Crystals that contain nitrogen: band gaps

This table presents the band gaps of 12 crystals that contain nitrogen. The values were computed with PBE0@PBE using GPAW. The underlying structures are those obtained from an earlier relaxation with PBE. The mean atomic mass is not a result of the calculations but follows directly from the chemical formula.

```
crystal,structure,mean atomic mass (u),band gap (eV)
Si2CN4,Aea2,17.7,6.5
Al4GaBN6,Cm,22.7,5.7
Al5GaN6,Cm,24.1,5.5
YAl4GaN6,Cm,29.2,4.7
GaAlN2,R-3m,31.2,4.1
Si3GeSn2N8,Pm,36.2,3.8
Hf5SiN8,I-4,73.8,3.4
Al3Ga4InN8,R-3m,36.7,3.0
InAlN2,Cm,42.5,2.8
Ga3InN4,Cm,47.5,2.6
Al2In3BN6,P31m,41.1,2.5
AlGa2In3N6,P1,49.6,2.4
```

Among the crystals in the table, Si2CN4 has the largest band gap, at 6.5 eV, while AlGa2In3N6 has the smallest, at 2.4 eV. A higher mean atomic mass is usually accompanied by a smaller band gap in this table. Not every crystal fits. Hf5SiN8 has a higher mean atomic mass than Al2In3BN6 (73.8 u against 41.1 u), but a larger band gap (3.4 eV against 2.5 eV). Averaged over the 5 crystals that contain indium, the band gap is 2.7 eV. For the remaining crystals the average is 4.8 eV.